The band gaps of 16 crystals of space group C2/m were computed with GPAW, using HSE06@PBE, and are shown in the following table. All structures come from a preceding relaxation carried out with PBEsol. The mean atomic mass column needs no calculation, since it follows from the formula alone.

| crystal | band gap (eV) | mean atomic mass (u) |
|---|---|---|
| Li2IrO3 | 1.7 | 42.3 |
| Li2TaNbO6 | 5.8 | 38.4 |
| Si4Sn | 0.8 | 46.2 |
| Sr2ZrHfO6 | 5.7 | 54.1 |
| Ba2LaSbO6 | 5.9 | 63.1 |
| HfSn3O8 | 3.7 | 55.2 |
| PbSbS2Br | 1.9 | 94.6 |
| Sr2WO5 | 4.5 | 54.9 |
| GaIn3N4 | 1.2 | 58.8 |
| BaCa3O4 | 4.7 | 40.2 |
| SrTaNO2 | 2.5 | 62.9 |
| RbTaO3 | 5.4 | 62.9 |
| Na2ZnSnO4 | 3.5 | 36.8 |
| Mg5ZnSe6 | 1.9 | 55.1 |
| SnCS4 | 1.5 | 43.2 |
| Lu2Sn2O7 | 4.4 | 63.6 |

Knowing the mean atomic mass of a crystal in this table tells little about its band gap. The mean band gap is 4.3 eV for the 11 crystals that contain oxygen and 1.5 eV for all others.